Here we report calculated ionisation energy and minimum direct gap for 11 films that contain antimony. All values come from WC calculations run in GPAW. Structural relaxation was carried out separately, with r2SCAN, ahead of these calculations.

| crystal | crystal structure | film | ionisation energy (eV) | minimum direct gap (eV) |
|---|---|---|---|---|
| InAlSb2(11-20) | P3m1 | 4.5 Å | 5.23 | 1.5 |
| B3SbAs2(11-20) | P3m1 | 3.5 Å | 5.10 | 1.5 |
| AlGaSbAs(11-20) | R3m | 8.3 Å | 4.94 | 1.1 |
| InSb(11-20) | wurtzite | 4.6 Å | 4.92 | 1.4 |
| Ga5Sb3As2(100) | Imm2 | 4.2 Å | 4.91 | 1.4 |
| PbSbS2Br(100) | C2/m | 6.8 Å | 4.85 | 0.5 |
| Al4InSb4P(100) | I-4 | 9.6 Å | 4.78 | 0.6 |
| Ga3In2Sb5(100) | Imm2 | 4.4 Å | 4.74 | 1.2 |
| Al2InSb3(100) | I-4m2 | 11.1 Å | 4.73 | 0.9 |
| Ge2BiSbTe5(010) | Cm | 12.1 Å | 4.54 | 0.7 |
| GaSb(10-10) | wurtzite | 14.9 Å | 4.46 | 0.5 |

At the top end of the ionisation energy values sits InAlSb2(11-20) with 5.23 eV. At the bottom end is GaSb(10-10) with 4.46 eV. The ionisation energy and the minimum direct gap largely go together in this set: a higher ionisation energy usually comes with a larger minimum direct gap.

The trend does not hold for PbSbS2Br(100) and Al2InSb3(100). Although the ionisation energy of PbSbS2Br(100) is higher (4.85 eV versus 4.73 eV), its minimum direct gap (0.5 eV) is smaller than that of Al2InSb3(100) (0.9 eV). A second exception is AlGaSbAs(11-20), which has a higher ionisation energy than Ga5Sb3As2(100) (4.94 eV against 4.91 eV), yet its minimum direct gap is smaller than that of Ga5Sb3As2(100) (1.1 eV against 1.4 eV). The mean ionisation energy is 4.98 eV among the 3 entries that contain arsenic and 4.78 eV among those that do not.